This table holds calculated Young's modulus and mean nearest-neighbour distance for 8 crystals that contain silicon. I ran the calculations in UPET at the PET-MAD-S 1.6 level.

```
crystal           Young's modulus (GPa)  mean nearest-neighbour distance (Å)
K6Au2Si5Ge3 (Pm)                   28.1                                2.772
BaSiGe (I4_1md)                    61.8                                2.708
Si2Ge3Pb5 (Cm)                     56.2                                2.631
Nb3WSi2 (C2)                      282.5                                2.572
Zr2Nb2Si3Ge (Pm)                  225.6                                2.554
Ti2TaNbSi8 (Pm)                   235.3                                2.490
Si3GeC2 (I-4m2)                   243.2                                1.988
ZnSiN2 (P2_1/c)                   236.9                                1.797
```

I find that a larger mean nearest-neighbour distance usually goes with a lower Young's modulus here. One deviation concerns Nb3WSi2 and Ti2TaNbSi8: with 2.572 Å against 2.490 Å, Nb3WSi2 has the larger mean nearest-neighbour distance, yet its Young's modulus, 282.5 GPa, is higher than the 235.3 GPa of Ti2TaNbSi8. Averaged over the 5 crystals that contain germanium, the Young's modulus is 123.0 GPa. For the rest it is 251.6 GPa. In this table the highest Young's modulus belongs to Nb3WSi2, with 282.5 GPa, and the lowest Young's modulus to K6Au2Si5Ge3, with 28.1 GPa.

Not all of the crystals here are known to be makeable, and calculations of this kind do not decide it. Some exist only on paper.